## Table of minimum direct gap, ionisation energy and electron affinity for films with (110) faces that contain germanium

Using GPAW and HSE06@PBE, the minimum direct gap, ionisation energy and electron affinity were calculated for 7 films with (110) faces that contain germanium, as listed in the table below. Before these calculations, all structures had been relaxed with r2SCAN.

\begin{tabular}{lrrrrr}
\hline
crystal & crystal structure & film & minimum direct gap (eV) & ionisation energy (eV) & electron affinity (eV) \\
\hline
SiGeO4(110) & I4\_1md & 8.6 Å & 4.957 & 9.815 & 4.9 \\
CdGeP2(110) & I-42d & 8.1 Å & 1.714 & 5.802 & 4.2 \\
MgGeP2(110) & I-42d & 6.1 Å & 1.270 & 5.730 & 4.5 \\
SiGe2Sn(110) & I-42d & 4.2 Å, H-capped & 2.650 & 5.283 & 2.7 \\
GeSnSe2(110) & Cmc2\_1 & 12.5 Å & 1.560 & 5.004 & 3.5 \\
Si3Ge(110) & Cmcm & 12.7 Å, H-capped & 1.598 & 4.960 & 3.5 \\
SiGe(110) & zinc blende & 9.9 Å, H-capped & 1.741 & 4.853 & 3.1 \\
\hline
\end{tabular}

As a rule, the ionisation energy and the electron affinity go up together here, though not in every case. SiGe2Sn(110) and Si3Ge(110) go against this: SiGe2Sn(110) has an ionisation energy of 5.283 eV and Si3Ge(110) one of 4.960 eV, but the electron affinity is 2.7 eV for SiGe2Sn(110) and 3.5 eV for Si3Ge(110), so that of SiGe2Sn(110) is smaller. The ionisation energy ranges from 4.853 eV for SiGe(110) up to 9.815 eV for SiGeO4(110).